## A comparison of minimum direct gap and volume per atom for crystals that contain gallium

This table gives calculated values of the minimum direct gap and volume per atom for 16 crystals that contain gallium, with every calculation done in Quantum ESPRESSO at the LDA level.

| crystal | minimum direct gap (eV) | volume per atom (Å³) |
|---|---|---|
| GaAgTe2 (I-42d) | 0.3 | 29.01 |
| AlGaSbP (P3m1) | 0.3 | 23.61 |
| Al3GaSb4 (Pm) | 0.5 | 28.19 |
| GaInN2 (R-3m) | 0.6 | 10.65 |
| GaInP2 (Pmn2_1) | 0.9 | 22.00 |
| GaAlP2 (R3m) | 1.0 | 20.01 |
| YGa2InN4 (P-42m) | 1.5 | 13.46 |
| Al4GaInN6 (P3m1) | 1.6 | 11.14 |
| AlGa3P4 (R3m) | 1.7 | 19.71 |
| YGaN2 (R-3m) | 2.2 | 11.52 |
| GaBiO3 (R3c) | 3.2 | 11.58 |
| Ba2ScGaO4F2 (I4/mmm) | 3.5 | 13.05 |
| MgGa2O4 (spinel) | 3.5 | 10.14 |
| Sc2GaInO6 (R3) | 3.6 | 11.01 |
| GaHO2 (Pmn2_1) | 3.8 | 7.57 |
| KGaF4 (I-4m2) | 5.3 | 14.33 |

In most cases, the crystals with a larger minimum direct gap are the ones whose volume per atom is smaller, so the two properties tend to change in opposite directions. Not all crystals fit this pattern, as the case of KGaF4 and GaInN2 shows: the minimum direct gap of KGaF4 is larger (5.3 eV against 0.6 eV), while its volume per atom is larger (14.33 Å³ against 10.65 Å³). These calculations cannot tell whether every one of these crystals can be produced, and some of them are known only as hypothetical structures.